## Band gap and lattice parameter a for a set of crystals with the antifluorite structure

What follows is a table of 11 crystals with the antifluorite structure with their band gap and lattice parameter a, each value calculated with PBE+D3(BJ) in GPAW.

```
crystal  band gap (eV)  a (Å)
Li2O              5.02  4.582
Li2Se             2.92  5.879
Na2S              2.67  6.435
Na2O              2.13  5.489
Be2C              1.17  4.296
Mg2C              0.74  5.382
Mg2Pb             0.00  6.781
Cd2C              0.00  5.798
Al2Cu             0.00  5.716
Al2Au             0.00  6.000
Zn2C              0.00  5.144
```

Between the lattice parameter a and the band gap I can see no clear relation in this table.

Band gaps calculated with PBE+D3(BJ) are usually smaller than the measured ones.